### Minimum direct gap and effective hole mass of crystals that contain barium: calculated values

We calculated the minimum direct gap and effective hole mass of 7 crystals that contain barium using SCAN as implemented in VASP. The table below collects the values. All crystal structures had been relaxed beforehand using PBEsol. The average atomic mass came from the formula alone, not from the calculations.

```
crystal,structure,minimum direct gap (eV),hole mass (mₑ),mean atomic mass (u)
Ba2GePbF12,C2/m,3.873,3.28,49
BaHfFe2O6,R3,1.737,1.90,52
BaTiCO,P3m1,1.483,2.12,53
Ba2TaAlO6,Fm-3m,4.030,1.15,58
Ba2TaAlO6,P4/mmm,1.638,1.47,58
Ba2TiPbO6,P4/mmm,1.427,1.26,63
BaPbCl6,R-3m,0.680,1.59,70
```

The effective hole mass ranged from 1.15 mₑ for Ba2TaAlO6 (Fm-3m) to 3.28 mₑ for Ba2GePbF12. The mean atomic mass and the effective hole mass tended to move in opposite directions in this table. Not every pair followed this tendency. BaPbCl6 had the higher mean atomic mass (70 u against 58 u for Ba2TaAlO6 (Fm-3m)), yet its effective hole mass was larger: 1.59 mₑ against 1.15 mₑ.